# Change in volume per atom, gap between filled and empty levels, distance to the site's neighbours and substitution energy for a set of point defects in crystals that contain antimony

This table collects calculated change in volume per atom, gap between filled and empty levels, distance to the site's neighbours and substitution energy for 6 point defects in crystals that contain antimony. The calculations were carried out in VASP 6.6.1 with LDA.

```
crystal	crystal structure	defect	change in volume (%)	gap between filled and empty levels (eV)	mean distance to neighbours (Å)	substitution energy (eV)
Al2SbAs	R3m	Cd-doped, cell of 28 atoms	0.65	0.0	2.651	0.8
AlIn2Sb2As	Imm2	Ge-doped, cell of 30 atoms	0.62	0.0	2.639	1.2
InAlSb2	R3m	Ge-doped, cell of 28 atoms	0.76	0.0	2.734	1.1
Al2Ga2SbP3	R3m	As-doped, cell of 32 atoms	-1.59	0.3	2.414	-1.1
IrSbS	Pmn2_1	Se-doped, cell of 24 atoms	1.05	0.4	2.526	0.4
Al4InSbAs4	Imm2	Ga-doped, cell of 30 atoms	-0.14	0.8	2.528	0.2
```

There is a general tendency for the gap between filled and empty levels to be smaller where the substitution energy is higher. One exception concerns Se-doped IrSbS and As-doped Al2Ga2SbP3. The substitution energy is higher for Se-doped IrSbS (0.4 eV) than for As-doped Al2Ga2SbP3 (−1.1 eV), while the gap between filled and empty levels of Se-doped IrSbS, at 0.4 eV, is larger than that of As-doped Al2Ga2SbP3, at 0.3 eV.

The defect energies are for neutral defects, with atoms exchanged with the pure elements.